# Results for crystals of space group P4mm: density of states near the Fermi level and volume per atom

The table lists density of states near the Fermi level and volume per atom for 9 crystals of space group P4mm, calculated with LAK in VASP 6.6.1.

| crystal | DOS within 0.2 eV of the Fermi level (states/eV per atom) | volume per atom (Å³) |
|---|---|---|
| Ru4BiP | 0.88 | 16.747 |
| TaV2MoGe2 | 0.67 | 15.385 |
| CoPtSiGe | 0.59 | 13.881 |
| IrRuSiGe | 0.42 | 13.858 |
| NbCr2WN2 | 0.40 | 11.239 |
| HfNbCr2N2 | 0.36 | 11.864 |
| TiNbPb2O6 | 0.33 | 13.429 |
| Cu4SbAs | 0.32 | 16.033 |
| CaLi2ZrAs4 | 0.32 | 19.597 |

The mean density of states near the Fermi level is 0.36 states/eV per atom among the 3 crystals that contain niobium and 0.53 states/eV per atom among the rest. The volume per atom and the density of states near the Fermi level show no clear relation in this table.